**Table of crystals that contain tantalum with formation energy, density of states near the Fermi level and mean nearest-neighbour distance**

For 14 crystals that contain tantalum I ran AM05 calculations in VASP. The table gives the resulting formation energy, density of states near the Fermi level and mean nearest-neighbour distance. The mean atomic mass is not a calculated result. It follows from the formula.

\begin{tabular}{lrrrr}
\hline
crystal & formation energy (eV/atom) & DOS within 0.2 eV of the Fermi level (states/eV per atom) & mean atomic mass (u) & mean nearest-neighbour distance (Å) \\
\hline
TaRe2 (CdI2 type) & -0.04 & 0.76 & 184.5 & 2.6958 \\
TaCo2Mo (Cmmm) & -0.06 & 0.93 & 98.7 & 2.6202 \\
TaMo3 (Cmmm) & -0.07 & 0.46 & 117.2 & 2.7001 \\
Ta3NbWMo3 (Cmm2) & -0.08 & 0.66 & 138.4 & 2.7405 \\
TaNbRu2 (P4/mmm) & -0.25 & 0.87 & 119.0 & 2.6924 \\
TaPt4Ge (P-6m2) & -0.38 & 0.69 & 172.3 & 2.5941 \\
Ta6RhIr (Pm-3) & -0.40 & 0.46 & 172.6 & 2.6260 \\
TaAlCo2 (P4/mmm) & -0.41 & 0.71 & 81.4 & 2.4973 \\
Ta3Si5Ge (Cm) & -0.50 & 0.27 & 84.0 & 2.6634 \\
TaPtSi2 (P4/mmm) & -0.51 & 0.49 & 108.0 & 2.6491 \\
TaNbSe8 (P422) & -0.55 & 0.25 & 90.6 & 2.5620 \\
TaSi2 (Fddd) & -0.59 & 0.31 & 79.0 & 2.5389 \\
Ta3B2 (P4/mbm) & -0.73 & 0.26 & 112.9 & 2.2308 \\
TaNb2WP4 (Amm2) & -0.92 & 0.32 & 84.3 & 2.4789 \\
\hline
\end{tabular}

The mean nearest-neighbour distance and the formation energy tend to rise together in this table. TaNbRu2 and TaCo2Mo go against this. TaNbRu2 has the larger mean nearest-neighbour distance (2.6924 Å against 2.6202 Å), yet its formation energy is lower: −0.25 eV/atom against −0.06 eV/atom. Ta3Si5Ge and TaPt4Ge break the tendency too. Ta3Si5Ge has the larger mean nearest-neighbour distance (2.6634 Å against 2.5941 Å), yet its formation energy is lower (−0.50 eV/atom against −0.38 eV/atom).